Maximum atomic spin moment and formation energy of crystals that contain vanadium

The table below lists the maximum atomic spin moment and formation energy of 9 crystals that contain vanadium, as calculated with PBE+D3(BJ) in GPAW. The mean atomic mass listed here is derived from the formula, not computed by the workflow.

```
crystal    structure  max. spin moment of an atom (μB)  mean atomic mass (u)  formation energy (eV/atom)
VPTe2Se2        P2/m                             1.070                 82.51                     −0.2251
VAsTe2Se2       P2/m                             1.012                 89.83                     −0.2386
VPtTe2Se2         Pm                             1.145                109.86                     −0.3638
VSbCl           P3m1                             0.933                 69.38                     −0.4664
V2TeSe3       Pmn2_1                             0.784                 77.73                     −0.5868
V2W2Se7S        P3m1                             0.806                 87.87                     −0.6740
VAlSe2S2        P2/m                             0.424                 50.00                     −0.7505
VCrS4          P-6m2                             0.558                 38.53                     −0.8982
V2SeS3          P3m1                             0.725                 46.17                     −0.9175
```

For most pairs of crystals in the table, the one whose formation energy is higher also has the larger maximum atomic spin moment. Not every pair fits the tendency. The formation energy of VAlSe2S2 (−0.7505 eV/atom) is higher than that of V2SeS3 (−0.9175 eV/atom), but the maximum atomic spin moment of VAlSe2S2, 0.424 μB, is smaller than the 0.725 μB found for V2SeS3. A mean formation energy of −0.8100 eV/atom is found for the 4 crystals that contain sulfur, and one of −0.3761 eV/atom for the remaining crystals. It should be kept in mind that these results do not show whether the crystals can all be made, as some are purely theoretical.